## Formation energy, volume per atom and density for a set of crystals of space group P3m1

For 15 crystals of space group P3m1, the formation energy, volume per atom and density were calculated with PET-MAD-S 1.6, using UPET, and are given in the following table.

```
crystal      formation energy (eV/atom)  volume per atom (Å³)  density (g/cm³)
Pd7Si2Ge2                        −0.419                15.862              9.0
Hg4Se3S                          −0.244                28.878              7.7
SnC                               0.731                16.086              6.7
Pb2TeSe                          −0.438                40.455              6.4
ZnCd3Hg2Te6                      −0.445                34.198              6.4
HfSiGe2                           0.270                24.626              5.9
SnC5                              1.220                 9.002              5.5
Si3GeSnC3                         0.269                13.973              4.6
Al2GaN3                          −1.320                10.738              4.3
AlGa3In2P6                       −0.469                22.069              4.1
CdSiP2                           −0.058                21.921              3.8
Al2GaAsP2                        −0.629                21.238              3.4
Sc5BN6                           −1.557                13.141              3.4
ScAl3N4                          −1.649                11.377              3.3
Ca2AsCl                          −1.897                29.935              2.6
```

The density and the formation energy tend to rise together across the table. The tendency does not hold for Pd7Si2Ge2 and SnC5. With a density of 9.0 g/cm³, Pd7Si2Ge2 exceeds SnC5 (5.5 g/cm³), but the formation energy of Pd7Si2Ge2, −0.419 eV/atom, is lower than that of SnC5, 1.220 eV/atom. The mean density is 3.8 g/cm³ over the 4 crystals that contain aluminium and 5.6 g/cm³ over the remaining ones. The highest density in the table belongs to Pd7Si2Ge2, with 9.0 g/cm³, and the lowest to Ca2AsCl, with 2.6 g/cm³.